## Crystals that contain nitrogen: mean nearest-neighbour distance, Poisson's ratio, elastic constant C33 and shear modulus

The table lists the mean nearest-neighbour distance, Poisson's ratio, elastic constant C33 and shear modulus of 7 crystals that contain nitrogen, calculated with LDA in the unnamed plane-wave code.

\begin{tabular}{lrrrrr}
\hline
crystal & structure & mean nearest-neighbour distance (Å) & Poisson's ratio & C33 (GPa) & shear modulus (GPa) \\
\hline
Ta2VN3 & R32 & 2.14 & 0.22 & 910 & 257.2 \\
Ta2NbN3 & R32 & 2.20 & 0.22 & 876 & 255.9 \\
Ta2WN3 & R32 & 2.19 & 0.26 & 841 & 229.3 \\
HfWN2 & P-6m2 & 2.17 & 0.24 & 679 & 217.5 \\
TiSi5N8 & I-4 & 1.74 & 0.32 & 310 & 100.4 \\
GaN & P-6m2 & 1.83 & 0.30 & 38 & 48.3 \\
B2PN & P-6m2 & 1.67 & 0.29 & 31 & 47.8 \\
\hline
\end{tabular}

In general, a higher shear modulus goes with a larger mean nearest-neighbour distance in this table, although the relation does not hold for every pair. An exception to this tendency is Ta2VN3: its shear modulus is higher than that of Ta2WN3 (257.2 GPa against 229.3 GPa), yet its mean nearest-neighbour distance is smaller (2.14 Å against 2.19 Å). Among the listed crystals, the mean nearest-neighbour distance of Ta2NbN3 is largest and that of B2PN is smallest, with 2.20 Å and 1.67 Å respectively.